## Point defects in crystals that contain silicon: calculated maximum atomic spin moment and maximum gap near the Fermi level

The following table reports calculated maximum atomic spin moment and maximum gap near the Fermi level for 9 point defects in crystals that contain silicon, obtained with PBEsol in VASP. The crystal structures used in these calculations had been relaxed beforehand with PBE.

```
crystal,crystal structure,defect,max. spin moment of an atom (μB),max. gap near the Fermi level (eV)
In2Si2O7,C2/m,"Si vacancy, cell of 32 atoms",0.853,1.382
Si3GeO8,Cmmm,6.25% N,0.549,2.165
Mg2SiO4,spinel,"Si vacancy, cell of 55 atoms",0.587,4.355
Ti2Si3C5,P3m1,"Ta-doped, cell of 30 atoms",0.149,0.795
SiGeS4,I-4,"Bi-doped, cell of 30 atoms",0.129,1.386
SiGe3O8,P2/m,6.25% N,0.538,0.912
Si3N4,P6_3/m,"N vacancy (site 1 of 2), cell of 27 atoms",0.101,2.235
HfSi5N8,Pm,"Bi-doped, cell of 42 atoms",0.186,1.390
Zr2SiGeO8,I-4,"Ta-doped, cell of 48 atoms",0.605,3.528
```

Across the crystals listed, the maximum gap near the Fermi level gives no reliable indication of the maximum atomic spin moment. Values of the maximum gap near the Fermi level span the interval between 0.795 eV, found for Ta-doped Ti2Si3C5, and 4.355 eV, found for the Si vacancy in Mg2SiO4. The maximum gap near the Fermi level of the Si vacancy in In2Si2O7 (1.382 eV) is close to that of Bi-doped SiGeS4 (1.386 eV), while the maximum atomic spin moment of the Si vacancy in In2Si2O7 (0.853 μB) departs clearly from that of Bi-doped SiGeS4 (0.129 μB).